Here we gather the calculated distance to the site's neighbours, change in volume per atom and substitution energy of 10 point defects in crystals that contain boron. Every value was obtained with SevenNet-l3i5 using SevenNet.

| crystal | crystal structure | defect | mean distance to neighbours (Å) | change in volume (%) | substitution energy (eV) |
|---|---|---|---|---|---|
| Ca3LiMgB3N6 | R-3m | C-doped, cell of 28 atoms | 1.439 | 2.1 | 3.4 |
| AlBN2 | Pmc2_1 | Zn-doped, cell of 64 atoms | 1.999 | 2.1 | 2.2 |
| Mg3Ni20B6 | Fm-3m | Co-doped, cell of 29 atoms | 2.084 | −0.1 | 0.3 |
| BaTiB2O6 | R-3 | Sb-doped, cell of 40 atoms | 2.085 | 2.3 | 5.9 |
| BAs | zinc blende | Sn-doped, cell of 54 atoms | 2.245 | 1.0 | 1.1 |
| Hf3Ta3BC5 | Cm | N-doped, cell of 36 atoms | 2.294 | −0.1 | −1.1 |
| MoB | Cmcm | Mn-doped, cell of 28 atoms | 2.310 | −1.1 | 0.4 |
| TiNbB2 | Amm2 | Mo-doped, cell of 28 atoms | 2.408 | −0.8 | 0.1 |
| ScTaB4 | Pmmm | Zr-doped, cell of 24 atoms | 2.503 | 0.6 | 0.0 |
| W2B | I4/mcm | Re-doped, cell of 24 atoms | 2.776 | −0.2 | 0.3 |

A general trend links the two properties, in that a larger change in volume per atom usually comes with a smaller distance to the site's neighbours. Compare Sn-doped BAs with Co-doped Mg3Ni20B6: Sn-doped BAs has the larger change in volume per atom, 1.0 % against −0.1 %, while its distance to the site's neighbours of 2.245 Å is larger than the 2.084 Å of Co-doped Mg3Ni20B6.

The defects considered here are neutral, and their energies refer to atoms exchanged with the pure elements.